### Computed values of effective hole mass, volume per atom, density and minimum direct gap for crystals that contain sulfur

For 12 crystals that contain sulfur, the table gives the effective hole mass, volume per atom, density and minimum direct gap as calculated with PBE in VASP 6.6.1.

```
crystal	structure	hole mass (mₑ)	volume per atom (Å³)	density (g/cm³)	minimum direct gap (eV)
BaTiH2S2	Pmm2	0.32	15.51	4.49	0.665
Li4TiS3O	Cmc2_1	1.08	16.84	2.06	1.939
LiVS3	R3c	0.67	17.70	2.89	0.648
Cu2Ag2SO	Cmm2	0.39	19.13	5.66	0.623
AlInS3	R3c	0.69	19.92	3.97	1.500
Ag6TeSCl2	C2	0.36	24.64	5.92	0.498
SiGeS4	P2_1	1.61	25.31	2.50	1.924
Zn5Cd5Se8S2	Cm	0.25	25.83	5.09	0.641
Cd4HgS5	R3m	0.23	26.28	5.12	0.525
Zn2Pb2TeS3	P3m1	0.64	29.04	5.50	1.291
BaLa3As3S	P-6m2	0.37	35.29	4.77	1.189
Pb7SeS6	R3m	0.76	35.85	5.70	1.341
```

- With 1.61 mₑ, SiGeS4 has the largest effective hole mass of all, while the effective hole mass of Cd4HgS5, 0.23 mₑ, is the smallest in the table.
- On the whole, a larger minimum direct gap goes with a larger effective hole mass.
- BaTiH2S2 and Cu2Ag2SO go against this tendency: BaTiH2S2 has the larger minimum direct gap of the two (0.665 eV against 0.623 eV), yet its effective hole mass, 0.32 mₑ, is smaller than that of Cu2Ag2SO, 0.39 mₑ.
- The comparison of Zn5Cd5Se8S2 with Ag6TeSCl2 gives one more exception. The minimum direct gap is larger for Zn5Cd5Se8S2 (0.641 eV) than for Ag6TeSCl2 (0.498 eV), whereas Zn5Cd5Se8S2's effective hole mass of 0.25 mₑ is smaller than the 0.36 mₑ found for Ag6TeSCl2.

As a rule, PBE overestimates volumes slightly, which makes the calculated densities slightly too low.